For 9 crystals that contain bromine I calculated the band gap and effective electron mass with LDA, using FLEUR MaX-R8.1, and collected the results in the table below. The crystal structures were relaxed beforehand with PBE, not with the method used for these values. The mean atomic mass column needs no calculation at all, since the formula fixes it.

```
crystal    structure  band gap (eV)  mean atomic mass (u)  electron mass (mₑ)
K6IBrO2       P4/mmm            0.8                  47.3                0.31
K2IBr         P4/mmm            2.8                  71.2                0.31
Na6BrCl5        Cmmm            4.4                  32.9                0.37
Mg2PBr          P3m1            1.6                  39.9                0.19
RbPbI2Br      P4/mmm            1.4                 125.3                0.17
NaSnBr2Cl     P4/mmm            0.4                  67.4                0.10
Na6IBrO2      P4/mmm            1.8                  37.7                0.27
CsPbBrCl2     P4/mmm            1.7                  98.2                0.22
Cs2IBr        P4/mmm            3.3                 118.2                0.29
```

- As a rough rule, crystals with a larger band gap here also tend to have a larger effective electron mass, though not in every case.
- For CsPbBrCl2 and K6IBrO2, the band gap is 1.7 eV and 0.8 eV, and the effective electron mass is 0.22 mₑ and 0.31 mₑ. Here the crystal with the larger band gap has the smaller effective electron mass, against the tendency.
- Of all the entries, NaSnBr2Cl has the smallest effective electron mass (0.10 mₑ), while Na6BrCl5 has the largest (0.37 mₑ).